Using VASP, the change in volume per atom and distance to the site's neighbours of the 12 point defects in crystals that contain cobalt collected in this table were computed with r2SCAN.

| crystal | crystal structure | defect | change in volume (%) | mean distance to neighbours (Å) |
|---|---|---|---|---|
| CoPdO2 | R-3m | 14.3% Fe | -0.30 | 1.9312 |
| Al2CoPt | P4/mmm | 25% Pd | -0.25 | 2.7735 |
| Co4Si3Ge | R3 | Ni-doped, cell of 32 atoms | 0.23 | 2.5460 |
| CoSn2 | I4/mcm | 25% Sb | 0.79 | 3.1475 |
| Al7Co | P2/m | 14.3% Ge | 0.88 | 2.8413 |
| MnCo | CsCl type | Cu-doped, cell of 32 atoms | 1.42 | 2.5241 |
| CoSb3 | Im-3 | Pt-doped, cell of 32 atoms | 2.13 | 2.6514 |
| Co3NiSi4 | R3 | 25% Al | 2.29 | 2.5494 |
| CoSi2 | fluorite | Zn-doped, cell of 24 atoms | 2.37 | 2.4463 |
| CoP3 | Im-3 | Pt-doped, cell of 32 atoms | 2.38 | 2.3542 |
| Co | P6_3/mmc | 25% Fe | 3.00 | 2.5150 |
| TiCo2 | cubic Laves | 25% Zr | 3.20 | 2.8168 |

At the upper end of the range of distance to the site's neighbours lies CoSn2 with 25% Sb with 3.1475 Å, and at the lower end CoPdO2 with 14.3% Fe with 1.9312 Å. Within this set, the distance to the site's neighbours does not follow the change in volume per atom in any obvious way.